**Calculated formation energy and volume per atom for crystals that contain arsenic**

I calculated the formation energy and volume per atom of 17 crystals that contain arsenic with PET-OMAD-S+D3(BJ). The program used was UPET. The results are collected in the table. The mean atomic mass column was not calculated. It comes from the formula of each crystal.

```
crystal           structure  mean atomic mass (u)  formation energy (eV/atom)  volume per atom (Å³)
AlB3Sb3As               R3m                    62                       0.366                18.759
B3SbAs2                P3m1                    51                       0.154                14.622
Al2In4B2Sb3As5         Amm2                    80                       0.069                23.920
AlIn4Sb3As2             R3m                   100                      −0.025                29.790
AlIn3Sb3As              R3m                   101                      −0.030                30.363
ZnSiAs2               I-42d                    61                      −0.119                20.729
InAs            zinc blende                    95                      −0.126                27.394
In4As3P                Amm2                    89                      −0.129                26.671
GaAs                   Pa-3                    72                      −0.174                20.053
ZnSiAsP          I2_12_12_1                    50                      −0.197                19.398
GaB4As2N3                Cm                    30                      −0.202                12.800
Ga5SbAs2P2               Cm                    68                      −0.253                21.892
Ga5As3P2               Imm2                    64                      −0.308                20.956
Al2GaAs3               P3m1                    58                      −0.326                22.174
Al3InAs2P2               P1                    51                      −0.351                22.157
Al3GaAs2P2               Pm                    45                      −0.399                20.965
Ca3Ag3Sb2As           P-62m                    85                      −0.765                21.601
```

Most crystals with a larger volume per atom also show a higher mean atomic mass. This does not have to hold for every pair. One exception can be seen when Al3InAs2P2 is compared with GaAs. Al3InAs2P2 has the larger volume per atom, 22.157 Å³ against 20.053 Å³. But its mean atomic mass is lower, 51 u against 72 u. Of the crystals in the table, 6 contain indium. Their mean volume per atom is 26.716 Å³. The mean volume per atom of all others is 19.450 Å³.